# Calculated density of states near the Fermi level and net spin moment per atom of films that contain titanium

The table lists the density of states near the Fermi level and net spin moment per atom of 12 films that contain titanium, calculated with r2SCAN in the unnamed code. Before these calculations, we relax all crystal structures with PBEsol.

| crystal | crystal structure | film | DOS within 0.2 eV of the Fermi level (states/eV per atom) | net moment per atom (μB) |
|---|---|---|---|---|
| Zr3TiW2C6(11-20) | – | 9 Å, Ti at the surface | 0.3 | 0.000 |
| Ti3SO5(110) | – | 10 Å, S at the surface | 0.1 | 0.020 |
| Ti9N2O7(10-11) | – | 7 Å, N at the surface | 0.3 | 0.068 |
| Ti2Nb2SO7(100) | – | 13 Å, S at the surface | 0.4 | 0.088 |
| Ti3O5(001) | Cmcm | 14.9 Å | 0.3 | 0.104 |
| TiVO4(010) | Pc | 13.7 Å | 0.2 | 0.167 |
| TiRuO4(010) | – | 13 Å, O at the surface | 0.3 | 0.328 |
| Ti3Cr2N5(100) | C2/m | 17.0 Å | 0.3 | 0.346 |
| Ti2Co3Pt3(111) | – | 8 Å, Pt at the surface | 0.7 | 0.407 |
| Ti2Co3Rh3(111) | – | 8 Å, Rh at the surface | 0.8 | 0.535 |
| TiAu(110) | Pmma | 7.3 Å | 0.8 | 0.544 |
| TiAlCo(001) | – | 8 Å, Ti at the surface | 0.7 | 0.667 |

The table shows a tendency for the density of states near the Fermi level to increase along with the net spin moment per atom. Counter to this tendency, the density of states near the Fermi level of TiVO4(010) (0.2 states/eV per atom) is lower than that of Zr3TiW2C6(11-20) (0.3 states/eV per atom), even though the net spin moment per atom of TiVO4(010) is larger (0.167 μB vs 0.000 μB). Averaged over the 3 crystals that contain cobalt, the net spin moment per atom is 0.536 μB, compared with 0.185 μB for the rest.